For 11 crystals of space group P-43m, we calculated the band gap and volume per atom with PBEsol, using VASP 6.6.1, and collect the results here.

| crystal | band gap (eV) | volume per atom (Å³) |
|---|---|---|
| Ta3SiC4 | 0.00 | 13.016 |
| MnPtSb | 0.00 | 19.844 |
| MgCd7Si4 | 0.00 | 21.339 |
| Ti3V5Cr16 | 0.00 | 12.430 |
| Ti4GeC3 | 0.00 | 14.958 |
| Mg4OsN4 | 0.00 | 12.427 |
| Hf3SiO8 | 4.28 | 10.222 |
| Cu3AgBr4 | 0.38 | 23.436 |
| Cu4IBr3 | 0.58 | 22.925 |
| LuY3Pt4Sb4 | 0.25 | 22.988 |
| LiAlF4 | 7.02 | 11.802 |

Of all entries, Cu3AgBr4 has the largest volume per atom, at 23.436 Å³, and Hf3SiO8 the smallest, at 10.222 Å³. No clear link between volume per atom and band gap appears in these data.

Usually, PBEsol gives band gaps smaller than those measured.